## Calculated band gap on the k-point mesh and maximum atomic spin moment for crystals of three elements

Listed below are 14 crystals of three elements together with their band gap on the k-point mesh and maximum atomic spin moment. The values come from r2SCAN calculations performed in VASP 6.6.1. The crystal structures used here had previously been relaxed with PBE+U. Zero stands for any gap under 0.1 eV. Unlike the other columns, the mean atomic mass is obtained from the formula rather than from the calculations.

```
crystal,structure,gap on the k-point mesh (eV),max. spin moment of an atom (μB),mean atomic mass (u)
CoHgF5,P2_1/c,1.1,3.2,50.6
CsNi2O3,C2/m,0.0,1.4,49.7
Fe4PbO7,C2/c,2.1,3.9,45.2
Ni3Sb2O7,Cmc2_1,0.0,1.6,44.3
MnSb2O6,P321,0.3,4.6,43.8
Cr2Sb2O7,Fd-3m,0.0,3.8,41.8
ZrNiO3,R-3,2.9,1.7,39.6
Ni2Tc2O7,I4_1/amd,0.0,1.7,38.5
CdNi11O16,P-4m2,0.0,1.8,36.2
V2Ga4O9,Pbam,0.7,1.9,35.0
ZrMn9O15,Cm,0.0,4.6,33.0
SrNi2F8,I422,1.6,1.0,32.5
ScNiF5,Cmcm,2.8,1.8,28.4
CaMn2F10,C2,1.2,2.8,26.1
```

Splitting the table by whether the crystals contain fluorine gives mean band gaps on the k-point mesh of 1.7 eV for those 4 and 0.6 eV for the rest. No clear relation between the band gap on the k-point mesh and the mean atomic mass is apparent in this table.